### Crystals that contain manganese compared by longitudinal speed of sound, formation energy and bulk modulus

For 11 crystals that contain manganese, the table gives the longitudinal speed of sound, formation energy and bulk modulus as calculated with SevenNet-l3i5 in SevenNet.

| crystal | structure | longitudinal speed of sound (km/s) | formation energy (eV/atom) | bulk modulus (GPa) |
|---|---|---|---|---|
| MnAg3 | Cu3Au type | 3.8 | 0.16 | 102.22 |
| Mn2CoNi | P2/m | 7.0 | 0.05 | 263.18 |
| MnCoNi2 | P2/m | 5.5 | 0.02 | 150.27 |
| MnCo4Ni3 | P-4m2 | 5.7 | 0.00 | 162.46 |
| MnCoNi3Pt3 | P-4m2 | 4.8 | −0.19 | 211.85 |
| MnAlFe2 | Heusler | 6.2 | −0.24 | 184.34 |
| Mn5B2 | C2/c | 6.9 | −0.30 | 261.02 |
| MnCoB2 | P2_1/m | 7.7 | −0.43 | 265.24 |
| Mn4ZnCdS8 | F-43m | 4.8 | −0.58 | 80.33 |
| MnBe3Se4 | P-43m | 5.2 | −0.68 | 68.96 |
| NaMn2InS4 | I-42m | 4.4 | −0.72 | 47.26 |

The longitudinal speed of sound ranges from 3.8 km/s for MnAg3 to 7.7 km/s for MnCoB2. Crystals with a higher bulk modulus mostly have a higher longitudinal speed of sound as well. MnCoNi3Pt3 and MnCoNi2 break the tendency. The bulk modulus is higher for MnCoNi3Pt3 (211.85 GPa, against 150.27 GPa), while the longitudinal speed of sound is lower for MnCoNi3Pt3 (4.8 km/s, against 5.5 km/s).